### Results for cadmium-doped crystals: distance to the site's neighbours and change in volume per atom

Below are 11 cadmium-doped crystals with their distance to the site's neighbours and change in volume per atom, each calculated with PET-OMat-S using UPET.

```
crystal     crystal structure                                                              defect  mean distance to neighbours (Å)  change in volume (%)
MnAl                CsCl type                                          Cd-doped, cell of 32 atoms                           2.6427                   2.7
ZrZn2             cubic Laves                                          Cd-doped, cell of 24 atoms                           2.6936                   1.8
TiAlCo2               Heusler                                          Cd-doped, cell of 32 atoms                           2.6126                   1.4
Ga3AlN4                  P3m1  Cd-doped, +3% biaxial strain in the (0001) plane, cell of 32 atoms                           2.1917                   1.3
Li2Mg2BiAs              P-4m2                                          Cd-doped, cell of 24 atoms                           3.0870                   0.7
Ti3Au                   Pm-3n                                          Cd-doped, cell of 64 atoms                           2.8997                   0.4
Al3InAs3P                  Cm                                          Cd-doped, cell of 32 atoms                           2.6259                   0.0
AlIn3As4                P-43m                                          Cd-doped, cell of 32 atoms                           2.6595                  -0.1
AlGaInP3                 P3m1                                          Cd-doped, cell of 24 atoms                           2.5259                  -0.2
InAs              zinc blende                                          Cd-doped, cell of 32 atoms                           2.6688                  -0.3
InBP2                    P3m1                                          Cd-doped, cell of 36 atoms                           2.4992                  -1.1
```

No clear pattern connects the distances to the site's neighbours in this table with the changes in volume per atom. Of all entries, Cd-doped Li2Mg2BiAs has the largest distance to the site's neighbours (3.0870 Å) and Cd-doped Ga3AlN4 the smallest distance to the site's neighbours (2.1917 Å).